Calculated mean nearest-neighbour distance and minimum direct gap of films with (10-10) faces

This table collects mean nearest-neighbour distance and minimum direct gap for 8 films with (10-10) faces, all obtained from HSE06 calculations in the unnamed code.

<table>
<tr><th>crystal</th><th>crystal structure</th><th>film</th><th>mean nearest-neighbour distance (Å)</th><th>minimum direct gap (eV)</th></tr>
<tr><td>AlCuO2(10-10)</td><td>P6_3/mmc</td><td>9.9 Å</td><td>1.8514</td><td>3.7</td></tr>
<tr><td>ZrGe2O6(10-10)</td><td>P-31m</td><td>12.7 Å</td><td>1.8563</td><td>4.7</td></tr>
<tr><td>AlAgO2(10-10)</td><td>P6_3/mmc</td><td>10.0 Å</td><td>1.9331</td><td>3.5</td></tr>
<tr><td>K2Ge2Pb2O7(10-10)</td><td>P-3</td><td>10.0 Å</td><td>1.9506</td><td>3.7</td></tr>
<tr><td>SrNiO3(10-10)</td><td>P6_3mc</td><td>13.9 Å</td><td>1.9894</td><td>3.3</td></tr>
<tr><td>Mg3N2(10-10)</td><td>P6_3/mmc</td><td>12.0 Å</td><td>2.0443</td><td>1.3</td></tr>
<tr><td>In2S3(10-10)</td><td>R-3c</td><td>3.8 Å</td><td>2.4658</td><td>3.0</td></tr>
<tr><td>CsIBr2(10-10)</td><td>R-3m</td><td>11.1 Å</td><td>2.9524</td><td>3.0</td></tr>
</table>

As a rule, the mean nearest-neighbour distance is smaller for the crystals whose minimum direct gap is larger. The tendency does not hold for CsIBr2(10-10) and Mg3N2(10-10). Although CsIBr2(10-10) has the larger minimum direct gap, 3.0 eV against 1.3 eV, its mean nearest-neighbour distance of 2.9524 Å is larger than the 2.0443 Å of Mg3N2(10-10). The mean nearest-neighbour distance is largest for CsIBr2(10-10), at 2.9524 Å, and smallest for AlCuO2(10-10), at 1.8514 Å.